The calculations used rigid-ion Morse in LAMMPS and cover 9 crystals of three elements. For each, the table gives the transverse speed of sound and bulk modulus.

\begin{tabular}{lrr}
\hline
crystal & transverse speed of sound (km/s) & bulk modulus (GPa) \\
\hline
ScAlO3 (Imma) & 4.81 & 213 \\
ZrSi2O6 (C2/c) & 4.45 & 128 \\
Zn2SiO4 (Pbam) & 4.01 & 201 \\
TiSnO4 (I-4m2) & 3.81 & 178 \\
TiSiO4 (Fmmm) & 3.52 & 98 \\
SrCaO2 (P4/nmm) & 3.41 & 92 \\
Mg2Co3O5 (Imm2) & 2.74 & 120 \\
BaSrO2 (P-3m1) & 2.34 & 63 \\
Li2Sn2O5 (Ccc2) & 1.65 & 49 \\
\hline
\end{tabular}

Of all crystals listed, ScAlO3 has the highest transverse speed of sound (4.81 km/s), while Li2Sn2O5 has the lowest transverse speed of sound (1.65 km/s). Crystals with a higher bulk modulus tend to have a higher transverse speed of sound as well.

Zn2SiO4 and ZrSi2O6 run against this tendency. Zn2SiO4 has the higher bulk modulus of the two (201 GPa against 128 GPa), yet its transverse speed of sound is lower (4.01 km/s against 4.45 km/s). The 3 crystals that contain silicon have a mean transverse speed of sound of 3.99 km/s, compared with 3.13 km/s for the others.